Phosphorus-doped crystals that contain sulfur: calculated change in volume per atom and distance to the site's neighbours

Calculations with PET-OMat-S in UPET yielded the change in volume per atom and distance to the site's neighbours of 9 phosphorus-doped crystals that contain sulfur, which are listed below.

<table>
<tr><th>crystal</th><th>crystal structure</th><th>defect</th><th>change in volume (%)</th><th>mean distance to neighbours (Å)</th></tr>
<tr><td>ZnCd5S6</td><td>P3m1</td><td>P-doped, cell of 36 atoms</td><td>0.683</td><td>2.44</td></tr>
<tr><td>In2S3</td><td>R-3c</td><td>P-doped, cell of 30 atoms</td><td>0.607</td><td>2.61</td></tr>
<tr><td>ZnS</td><td>P6_3mc</td><td>P-doped, cell of 32 atoms</td><td>0.540</td><td>2.30</td></tr>
<tr><td>ScBiSO2</td><td>P-6m2</td><td>P-doped, cell of 30 atoms</td><td>0.315</td><td>2.96</td></tr>
<tr><td>PaSO</td><td>half-Heusler</td><td>P-doped, cell of 24 atoms</td><td>0.083</td><td>2.62</td></tr>
<tr><td>ZnCo2S4</td><td>spinel</td><td>P-doped, cell of 28 atoms</td><td>-0.023</td><td>2.26</td></tr>
<tr><td>Li2S</td><td>Immm</td><td>P-doped, +3.6% biaxial strain in the (110) plane, cell of 48 atoms</td><td>-0.191</td><td>2.50</td></tr>
<tr><td>FeCo3S8</td><td>R-3</td><td>P-doped, cell of 24 atoms</td><td>-0.880</td><td>2.25</td></tr>
<tr><td>Cd3TeS2</td><td>P3m1</td><td>P-doped, −3% biaxial strain in the (0001) plane, cell of 24 atoms</td><td>-1.413</td><td>2.50</td></tr>
</table>

The distance to the site's neighbours is largest for P-doped ScBiSO2 (2.96 Å) and smallest for P-doped FeCo3S8 (2.25 Å). Within this set, the distance to the site's neighbours does not vary in any consistent way with the change in volume per atom. Separating the 3 crystals that contain zinc from the others gives mean values of the distance to the site's neighbours of 2.33 Å and 2.57 Å, respectively.